# Crystals of two elements and their mean nearest-neighbour distance, density and degree of spin polarisation near the Fermi level

Here we collect 11 crystals of two elements. For each one the table gives the mean nearest-neighbour distance, density and degree of spin polarisation near the Fermi level, calculated with r2SCAN using VASP.

| crystal | structure | mean nearest-neighbour distance (Å) | density (g/cm³) | degree of spin polarisation (%) |
|---|---|---|---|---|
| MnPt | CsCl type | 2.70 | 13.762 | 31.51 |
| MnPt | R-3m | 2.70 | 13.709 | 54.62 |
| AgRu | P4/mmm | 2.62 | 11.284 | 8.45 |
| CoRu | NiAs type | 2.58 | 10.666 | 6.74 |
| MnBi | NiAs type | 2.91 | 8.999 | 21.46 |
| HoSe | rock salt | 2.89 | 8.433 | 84.33 |
| FeNi | CsCl type | 2.46 | 8.307 | 78.44 |
| TmSb | rock salt | 3.10 | 8.073 | 86.78 |
| HoP | rock salt | 2.82 | 7.247 | 24.72 |
| NiO | CsCl type | 2.24 | 7.151 | 100.00 |
| MoO2 | rutile | 2.00 | 6.182 | 100.00 |

On the whole, a higher density goes with a lower degree of spin polarisation near the Fermi level in this table. Expect some exceptions. An example that breaks the pattern: MnPt (CsCl type) (density 13.762 g/cm³, degree of spin polarisation near the Fermi level 31.51 %) and CoRu (density 10.666 g/cm³, degree of spin polarisation near the Fermi level 6.74 %). Although the density of MnPt (CsCl type) is higher, its degree of spin polarisation near the Fermi level is higher. A further counterexample: MnPt (R-3m) has a higher density than MnBi (13.709 g/cm³ and 8.999 g/cm³), yet the degree of spin polarisation near the Fermi level of MnPt (R-3m) is higher, at 54.62 % against 21.46 % for MnBi. The density of HoP (7.247 g/cm³) is very close to that of NiO (7.151 g/cm³). Their degree of spin polarisation near the Fermi level, 24.72 % and 100.00 %, is clearly different.